## Point defects in crystals that contain silicon: distance to the site's neighbours and change in volume per atom

Let us work through a set of 10 point defects in crystals that contain silicon. Their distance to the site's neighbours and change in volume per atom were calculated with UPET 0.3.1 at the PET-OMAD-S level and are listed below.

```
crystal      crystal structure                      defect  mean distance to neighbours (Å)  change in volume (%)
WMo3Si4Ge4                P4mm  Bi-doped, cell of 24 atoms                             2.78                  4.09
SiC                        R3m  Ge-doped, cell of 40 atoms                             2.18                  4.02
Ti2SiGe                   C2/m  Sb-doped, cell of 28 atoms                             2.92                  3.35
Ti3NbSi2Ge2               Pmmm                    12.5% Sb                             2.94                  2.49
Pt4Si3Ge                    Pm                    16.7% As                             2.70                  1.91
Si5Ge3                    Pmm2  Sn-doped, cell of 32 atoms                             2.55                  1.49
SiGe6                     C2/m                    16.7% Ga                             2.42                  0.24
MoSi7C8                    R3m                     3.12% N                             1.92                 -0.33
Si4GeC                    P3m1   P-doped, cell of 24 atoms                             2.03                 -0.52
Ti3Ta3Si2C4               P3m1   V-doped, cell of 48 atoms                             2.16                 -0.78
```

There is a clear tendency here: where the distance to the site's neighbours is larger, the change in volume per atom is usually larger too. An exception appears with Pt4Si3Ge with 16.7% As and Ge-doped SiC. Although Pt4Si3Ge with 16.7% As has the larger distance to the site's neighbours (2.70 Å against 2.18 Å), its change in volume per atom of 1.91 % is smaller than the 4.02 % of Ge-doped SiC. The same kind of exception turns up again for Ti3NbSi2Ge2 with 12.5% Sb and Bi-doped WMo3Si4Ge4. Here Ti3NbSi2Ge2 with 12.5% Sb has the larger distance to the site's neighbours, 2.94 Å against 2.78 Å for Bi-doped WMo3Si4Ge4, yet its change in volume per atom of 2.49 % is smaller than the 4.09 % found for Bi-doped WMo3Si4Ge4. The largest change in volume per atom in the table belongs to Bi-doped WMo3Si4Ge4 (4.09 %). The smallest belongs to V-doped Ti3Ta3Si2C4 (-0.78 %). If we pick out the 4 crystals that contain carbon, their mean change in volume per atom is 0.60 %, compared with 2.26 % for the remaining ones. Compare Ge-doped SiC and V-doped Ti3Ta3Si2C4. Their distance to the site's neighbours is nearly the same (2.18 Å and 2.16 Å), but their change in volume per atom differs clearly: 4.02 % against -0.78 %.